Elastic constant C11 and shear modulus of crystals that contain mercury

Listed here are 18 crystals that contain mercury, each with its elastic constant C11 and shear modulus as calculated in UPET at the PET-OMat-S level.

| crystal | structure | C11 (GPa) | shear modulus (GPa) |
|---|---|---|---|
| Hg2Re2O7 | Fd-3m | 261.9 | 84 |
| Ni2HgPb | P-6m2 | 152.6 | 35 |
| HgPt | P4/mmm | 196.0 | 33 |
| LuVHg | I4mm | 87.5 | 24 |
| Zn5Hg3Se8 | P3m1 | 74.5 | 21 |
| ZnHgSe2 | P-4m2 | 77.7 | 19 |
| ZnCd2HgS4 | P3m1 | 78.8 | 19 |
| ZnCdHg2S4 | P3m1 | 76.7 | 19 |
| MgCd2HgS4 | I-42m | 65.9 | 18 |
| Hg8SeS7 | P3m1 | 70.1 | 17 |
| HgZnTe2 | R3m | 61.3 | 16 |
| Hg8Se3S5 | P3m1 | 67.0 | 16 |
| ZnHgTeSe | P3m1 | 59.5 | 16 |
| CaHgSn2 | P4/mmm | 60.5 | 15 |
| LiMgHgPd | F-43m | 72.1 | 14 |
| Cd2Hg2TeS3 | P3m1 | 62.2 | 14 |
| NaEuInHg | P4/nmm | 44.5 | 12 |
| HgAsSe2 | R-3m | 82.8 | 12 |

There is a general tendency for the elastic constant C11 to be higher in crystals whose shear modulus is higher, with some exceptions. The tendency does not hold for MgCd2HgS4 and HgAsSe2. Although the shear modulus of MgCd2HgS4 is higher (18 GPa against 12 GPa), its elastic constant C11 is lower than that of HgAsSe2 (65.9 GPa against 82.8 GPa). Of all the crystals in the table, Hg2Re2O7 has the highest elastic constant C11 at 261.9 GPa, while NaEuInHg has the lowest at 44.5 GPa.